The values of surface energy and mean nearest-neighbour distance in this table are calculated, not measured. They come from PET-OMAD-S runs in UPET for 6 films with (010) faces.

| crystal | crystal structure | film | surface energy (J/m²) | mean nearest-neighbour distance (Å) |
|---|---|---|---|---|
| SiGeO4(010) | Pc | 10.2 Å | 1.279 | 1.651 |
| ZrTiC2(010) | Pmmn | 4.5 Å | 1.771 | 2.123 |
| Al2GaP3(010) | Imm2 | 11.7 Å | 1.049 | 2.342 |
| HfTiS4(010) | Pc | 18.6 Å | 0.982 | 2.395 |
| PdSe2(010) | Pa-3 | 12.5 Å | 0.309 | 2.456 |
| ZnSb(010) | Pbca | 3.8 Å | 0.402 | 2.536 |

Of all entries, ZrTiC2(010) shows the highest surface energy (1.771 J/m²). The lowest surface energy belongs to PdSe2(010) (0.309 J/m²). Where the mean nearest-neighbour distance is larger, the surface energy is mostly lower. Compare ZrTiC2(010) with SiGeO4(010). The mean nearest-neighbour distance of ZrTiC2(010) is larger, at 2.123 Å versus 1.651 Å. Its surface energy, at 1.771 J/m² versus 1.279 J/m², is higher all the same.